**Table of lattice parameter a, formation energy, bulk modulus and shear modulus for crystals of space group Pc that contain germanium**

The table covers 6 crystals of space group Pc that contain germanium. For each one it lists the lattice parameter a, formation energy, bulk modulus and shear modulus, as calculated in UPET with PET-MAD-S 1.6.

| crystal | a (Å) | formation energy (eV/atom) | bulk modulus (GPa) | shear modulus (GPa) |
|---|---|---|---|---|
| Mg2SiGeN4 | 5.091 | −1.079 | 167 | 101 |
| Zn2SiGeN4 | 5.107 | −0.685 | 190 | 112 |
| Zn2GeSnN4 | 5.333 | −0.252 | 161 | 84 |
| Mg2GeSnN4 | 5.342 | −0.641 | 138 | 78 |
| GeSeS | 6.225 | −0.364 | 23 | 15 |
| TaNbW2Si6Ge2 | 6.563 | −0.269 | 168 | 147 |

The largest lattice parameter a in the table belongs to TaNbW2Si6Ge2, at 6.563 Å, and the smallest to Mg2SiGeN4, at 5.091 Å. As a rule, the crystals with a larger lattice parameter a also have a higher formation energy, though the rule is not strict. GeSeS and Zn2GeSnN4 run against this: GeSeS has the larger lattice parameter a (6.225 Å against 5.333 Å), yet its formation energy is lower (−0.364 eV/atom against −0.252 eV/atom). A similar lattice parameter a does not mean a similar formation energy. For Zn2GeSnN4 the values are 5.333 Å and −0.252 eV/atom, for Mg2GeSnN4 they are 5.342 Å and −0.641 eV/atom.